Crystals of the Cu3Au type: lattice parameter a and density

For 12 crystals of the Cu3Au type, the table gives the lattice parameter a and density as LDA calculations in GPAW 26.7.0 yield them. Unlike the other columns, the mean atomic mass needs no calculation, since the formula fixes it. LDA usually gives volumes slightly smaller than measured, and so densities slightly too high.

| crystal | mean atomic mass (u) | a (Å) | density (g/cm³) |
|---|---|---|---|
| Au3Pt | 196.50 | 4.0260 | 20.00 |
| Pt3Ru | 171.58 | 3.8516 | 19.95 |
| Ni3Pt | 92.79 | 3.5613 | 13.65 |
| Pd3Ru | 105.08 | 3.8131 | 12.59 |
| Ni3Ru | 69.29 | 3.5111 | 10.63 |
| CaPb3 | 165.42 | 4.7927 | 9.98 |
| Fe3Cu | 57.77 | 3.4670 | 9.21 |
| Sn3Pb | 140.83 | 4.7354 | 8.81 |
| MnZn3 | 62.77 | 3.6523 | 8.56 |
| TiNi3 | 55.99 | 3.5203 | 8.52 |
| ZrGa3 | 75.10 | 4.0254 | 7.65 |
| NaSn3 | 94.78 | 4.6172 | 6.40 |

Fe3Cu has the smallest lattice parameter a of the set and CaPb3 the largest, with 3.4670 Å and 4.7927 Å. As a rule, the crystals with the higher mean atomic mass also show the larger lattice parameter a. Compare Pt3Ru with NaSn3: the mean atomic mass of Pt3Ru, 171.58 u, exceeds that of NaSn3, 94.78 u, yet the lattice parameter a of Pt3Ru, 3.8516 Å, is smaller than the 4.6172 Å of NaSn3. Of the crystals in the table, 3 contain nickel. Their mean lattice parameter a is 3.5309 Å, against 4.1090 Å for the remainder. Down one group of the periodic table, with only one element changing, the lattice parameter a rises at each step: Ni3Ru 3.5111 Å, Pd3Ru 3.8131 Å, Pt3Ru 3.8516 Å.